**Crystals that contain niobium and their calculated net spin moments per atom**

Calculations with optB88-vdW in SIESTA give the net spin moments per atom for the 6 crystals that contain niobium in the table below. The atomic positions and cell shapes come from an earlier relaxation with r2SCAN. The mean atomic mass is not a result of the calculations. It follows directly from the formula of each crystal.

| crystal | structure | mean atomic mass (u) | net moment per atom (μB) |
|---|---|---|---|
| Hf2NbVO8 | Cmm2 | 52.40 | 0.2 |
| HfTi2NbO8 | Cmmm | 41.26 | 0.1 |
| NbNiO4 | P2/c | 35.93 | 0.2 |
| TiNbRu2O8 | Cmmm | 39.24 | 0.2 |
| Nb3VO8 | Cmmm | 38.14 | 0.3 |
| TiNbCr2O8 | Cmmm | 31.06 | 0.4 |

The mean atomic mass and the net spin moment per atom tend to move in opposite directions: crystals with a higher mean atomic mass usually have a smaller net spin moment per atom. Hf2NbVO8 and HfTi2NbO8 go against the tendency. Although the mean atomic mass of Hf2NbVO8 is higher (52.40 u versus 41.26 u), its net spin moment per atom is larger than that of HfTi2NbO8 (0.2 μB versus 0.1 μB).